Calculated surface energy and mean nearest-neighbour distance of films that contain oxygen

For this exercise we took 13 films that contain oxygen and calculated their surface energy and mean nearest-neighbour distance with rigid-ion Morse, using LAMMPS. The results are in the table.

| crystal | crystal structure | film | surface energy (J/m²) | mean nearest-neighbour distance (Å) |
|---|---|---|---|---|
| SiGeO4(010) | P2_12_12 | 7.0 Å | 2.00 | 1.69 |
| TiSiO4(010) | Cmmm | 6.2 Å | 1.53 | 1.77 |
| Al2O3(100) | Pbcn | 3.5 Å | 2.68 | 1.78 |
| GeO2(001) | rutile | 8.7 Å | 2.47 | 1.78 |
| SnSiO4(010) | Cmmm | 16.1 Å | 1.97 | 1.83 |
| ScAlO3(11-20) | R3c | 7.6 Å | 2.14 | 1.83 |
| Cu2O(111) | Pn-3m | 10.0 Å | 0.72 | 1.85 |
| GeSnO4(010) | Cmmm | 13.1 Å | 1.89 | 1.90 |
| ZrTiO4(001) | C2/m | 21.7 Å | 2.50 | 1.93 |
| ZnO(10-10) | wurtzite | 11.2 Å | 1.22 | 1.93 |
| ZnSnO3(001) | C2/m | 17.7 Å | 1.07 | 1.96 |
| SnO2(101) | rutile | 10.8 Å | 2.02 | 2.01 |
| NiO(110) | rock salt | 4.4 Å | 2.10 | 2.05 |

In this set of crystals, the mean nearest-neighbour distance told us little about the surface energy. We saw no clear pattern between them.